# Hydrogen interstitials: defect formation energy and maximum shift of a host atom

Let's start with the table. It has 14 hydrogen interstitials, and the defect formation energy and maximum shift of a host atom for each come from calculations with r2SCAN in the unnamed plane-wave code.

| crystal | crystal structure | defect | defect formation energy (eV) | max. shift of a host atom (Å) |
|---|---|---|---|---|
| Zn2Cd3Te3S2 | R3m | H interstitial, cell of 31 atoms | 1.200 | 0.6 |
| InHO2 | Pmn2_1 | H interstitial, cell of 33 atoms | 1.428 | 0.5 |
| Hf4InN3 | P6_3/mmc | H interstitial, cell of 49 atoms | 0.201 | 0.1 |
| YScInN3 | P3m1 | H interstitial, cell of 25 atoms | 1.397 | 0.1 |
| MgZnCdO3 | Cm | H interstitial, cell of 37 atoms | 0.878 | 0.4 |
| TaNb3PN3 | Pm | H interstitial, cell of 33 atoms | 0.303 | 0.0 |
| Al4In3As7 | R3m | H interstitial, cell of 43 atoms | 1.691 | 0.6 |
| BaSi2 | CdI2 type | H interstitial, cell of 28 atoms | -0.059 | 0.2 |
| TiNbB2 | Amm2 | H interstitial, cell of 29 atoms | -0.196 | 0.0 |
| Cu2AgAsS4 | I-42m | H interstitial, cell of 41 atoms | 0.908 | 0.8 |
| PtTe2 | CdI2 type | H interstitial, cell of 28 atoms | 0.854 | 0.5 |
| SiGe | Cm | H interstitial, cell of 33 atoms | 1.722 | 0.5 |
| ScInTe2 | R3m | H interstitial, cell of 29 atoms | 0.411 | 0.3 |
| Si5GeC4 | I-4 | H interstitial, cell of 41 atoms | 2.019 | 0.7 |

For the maximum shift of a host atom, the 3 crystals that contain nitrogen give a mean of 0.1 Å, and all the others a mean of 0.5 Å. So maximum shift of a host atom and defect formation energy tend to rise together, and a larger maximum shift of a host atom generally means a higher defect formation energy. Against the trend, the H interstitial in Cu2AgAsS4 has a larger maximum shift of a host atom than the H interstitial in SiGe, 0.8 Å against 0.5 Å, and a defect formation energy that is lower, 0.908 eV against 1.722 eV. The energies below are for neutral defects, with atoms exchanged with the pure elements.